Listed below are 11 crystals that contain vanadium, each with its maximum atomic spin moment and volume per atom as calculated with PBE+D3(BJ) in VASP.

```
crystal    structure  max. spin moment of an atom (μB)  volume per atom (Å³)
V2WMoS8         P3m1                               0.7                16.890
VW2MoS8         P3m1                               0.7                17.131
VSeS          P6_3mc                               0.8                17.813
V3WS8           Imm2                               0.8                16.678
VMo3Se4S4       P3m1                               0.8                18.338
Na2VF6         P-3m1                               1.0                12.255
VPt2Se6        P-3m1                               1.5                20.033
VPt3Se8         P2/m                               1.5                20.045
VPt3Se8        P-3m1                               1.6                20.007
V2SbAsS6          Cm                               1.8                20.610
VCl3             R-3                               1.9                21.942
```

Broadly, the maximum atomic spin moment and the volume per atom move in the same direction: the larger the one, the larger the other, with some exceptions. An exception appears with Na2VF6 and VW2MoS8. Although Na2VF6 has the larger maximum atomic spin moment (1.0 μB against 0.7 μB), its volume per atom of 12.255 Å³ is smaller than the 17.131 Å³ of VW2MoS8. For the 3 crystals that contain molybdenum, the maximum atomic spin moment averages 0.7 μB, whereas the other crystals average 1.4 μB. Not all of these crystals are necessarily makeable, and calculations of this kind do not settle the question. Some exist only on paper.